**Computed effective hole mass and maximum zone-centre phonon frequency without LO shift for a set of crystals that contain oxygen**

The following table holds the effective hole mass and maximum zone-centre phonon frequency without LO shift of 12 crystals that contain oxygen. The values come from calculations in VASP 6.6.1 with r2SCAN+D3(BJ).

| crystal | hole mass (mₑ) | max. phonon at Γ, no LO shift (cm⁻¹) |
|---|---|---|
| BiBrO (P4/nmm) | 0.987 | 473.68 |
| CdSnO2 (P4mm) | 0.734 | 501.48 |
| PtO2 (CdI2 type) | 2.329 | 574.55 |
| HgO (Pnma) | 1.256 | 579.88 |
| PdO2 (CdI2 type) | 3.365 | 590.38 |
| Bi2O3 (Fd-3m) | 3.237 | 631.44 |
| Sb2O3 (Fd-3m) | 2.145 | 730.41 |
| As2O3 (Fd-3m) | 3.217 | 796.31 |
| GeO2 (rutile) | 1.286 | 885.00 |
| SO2 (Aea2) | 1.850 | 1277.44 |
| AgNO2 (Imm2) | 1.613 | 1322.56 |
| H4C9N2O (C2/m) | 1.902 | 3178.95 |

In the table, the effective hole mass of PdO2 (3.365 mₑ) is the largest, and that of CdSnO2 (0.734 mₑ) the smallest. No consistent trend connects the maximum zone-centre phonon frequency without LO shift with the effective hole mass here. For HgO and PdO2, the maximum zone-centre phonon frequency without LO shift nearly coincides (579.88 cm⁻¹, 590.38 cm⁻¹), while the effective hole mass separates them (1.256 mₑ, 3.365 mₑ). The series As2O3 3.217 mₑ, Sb2O3 2.145 mₑ, Bi2O3 3.237 mₑ varies a single element down its group. The effective hole mass rises at some steps and falls at others.